**Comparing density of states near the Fermi level and net spin moment per atom across crystals that contain iron**

The table gives calculated density of states near the Fermi level and net spin moment per atom for 8 crystals that contain iron. The calculations were done in SIESTA 5.4.2 at the LDA level. The structures we used were relaxed beforehand with a different method, PBEsol. Only the mean atomic mass is not a calculated result here. It follows from the formula alone.

| crystal | DOS within 0.2 eV of the Fermi level (states/eV per atom) | mean atomic mass (u) | net moment per atom (μB) |
|---|---|---|---|
| FePdPt2 (P4/mmm) | 1.19 | 138.11 | 1.050 |
| MnFePd3Pt3 (P2/m) | 0.79 | 126.91 | 1.066 |
| Fe2Co3Pt3 (P4mm) | 0.89 | 109.22 | 1.414 |
| MnFe2Pd5Pt2 (P4mm) | 1.05 | 108.89 | 1.161 |
| FeCo2Pd2 (C2/m) | 1.00 | 77.31 | 1.364 |
| Fe5Co4Pt (P4/mmm) | 0.84 | 71.00 | 2.066 |
| Fe2CoNi5 (Pmmm) | 0.70 | 58.01 | 1.256 |
| FeCoB2 (Amm2) | 0.67 | 34.10 | 0.165 |

In general, the mean atomic mass and the density of states near the Fermi level go up together, although not in every case. This does not hold for MnFePd3Pt3 and FeCo2Pd2, though: the mean atomic mass of MnFePd3Pt3 is higher (126.91 u compared with 77.31 u), yet its density of states near the Fermi level is lower than that of FeCo2Pd2 (0.79 states/eV per atom compared with 1.00 states/eV per atom).

Of all the crystals in the table, FePdPt2 has the highest density of states near the Fermi level (1.19 states/eV per atom) and FeCoB2 the lowest (0.67 states/eV per atom). On average, the density of states near the Fermi level is 1.01 states/eV per atom for the 4 crystals that contain palladium and 0.78 states/eV per atom for the rest.